**Table of shear modulus, density, bulk modulus and mean nearest-neighbour distance for crystals that contain tantalum**

Here we collect 7 crystals that contain tantalum. For each, the shear modulus, density, bulk modulus and mean nearest-neighbour distance were calculated with CHGNet 0.3.0, using the chgnet package.

```
crystal,shear modulus (GPa),density (g/cm³),bulk modulus (GPa),mean nearest-neighbour distance (Å)
TaSbO5 (I4mm),45.9,4.8,115,1.9173
Li2TaNbO6 (R-3),77.0,5.8,126,2.0079
NaLaTaAlO6 (F-43m),77.5,6.6,173,2.0817
Ta2NbVO8 (Cmm2),45.5,7.2,166,2.0040
Ba2TaFeO6 (P4/mmm),65.6,7.3,126,2.1690
Ta3SbN4O4 (Cm),46.2,7.8,175,1.9545
TaW2 (Fmmm),44.3,18.1,281,2.7436
```

There is a general tendency for the bulk modulus to be higher in crystals whose density is higher. Not every pair follows this. Although Ba2TaFeO6 has a higher density than NaLaTaAlO6 (7.3 g/cm³ against 6.6 g/cm³), its bulk modulus is lower (126 GPa against 173 GPa). For the bulk modulus, the two extremes are TaW2, at 281 GPa, and TaSbO5, at 115 GPa.